## A table of maximum gap near the Fermi level and distance to the site's neighbours for point defects in crystals that contain germanium

The table below lists the maximum gap near the Fermi level and distance to the site's neighbours of 15 point defects in crystals that contain germanium, and every value in it was calculated with rev-vdW-DF2 in VASP.

```
crystal     crystal structure                                           defect  max. gap near the Fermi level (eV)  mean distance to neighbours (Å)
GeSb2S4                   R3m                       Sn-doped, cell of 28 atoms                                0.20                            2.839
GeBiSb3Te7               P3m1                                         14.3% Br                                0.22                            3.172
GeBi3SbTe7               P3m1                                         4.76% As                                0.24                            2.859
GeSb2Te3Se                R3m                       Bi-doped, cell of 28 atoms                                0.24                            3.018
Ge2As2Te5               P-3m1                       Br-doped, cell of 36 atoms                                0.30                            3.056
GeSe                     Pnma                                         6.25% Al                                0.32                            2.457
GeS                      Pnma  25% Br, +1.2% biaxial strain in the (100) plane                                0.34                            2.861
GeBi2Te4                 R-3m                       Ga-doped, cell of 28 atoms                                0.45                            3.018
GeSnSeS                    Pm                                         12.5% Bi                                0.49                            2.788
YGe2SbTe5                P3m1                       Pb-doped, cell of 36 atoms                                0.52                            3.211
GeSnS2                 Pmn2_1                       Cl-doped, cell of 32 atoms                                0.52                            2.898
Sc2Ge2Te5               P-3m1                                            5% Sb                                0.55                            2.942
ScGeBiTe4                 R3m                       Sb-doped, cell of 28 atoms                                0.63                            3.090
Ge2SeS                 Pmn2_1                                         12.5% As                                0.79                            2.571
Sc2Ge2S5                P-3m1                       Mg-doped, cell of 36 atoms                                0.99                            2.723
```

If we sort the table by distance to the site's neighbours, Pb-doped YGe2SbTe5 comes out on top with 3.211 Å, and GeSe with 6.25% Al sits at the bottom with 2.457 Å. The distance to the site's neighbours and the maximum gap near the Fermi level do not seem to follow each other in any clear way for the crystals listed. The mean distance to the site's neighbours is 3.046 Å for the 8 crystals that contain tellurium and 2.734 Å for the crystals that remain.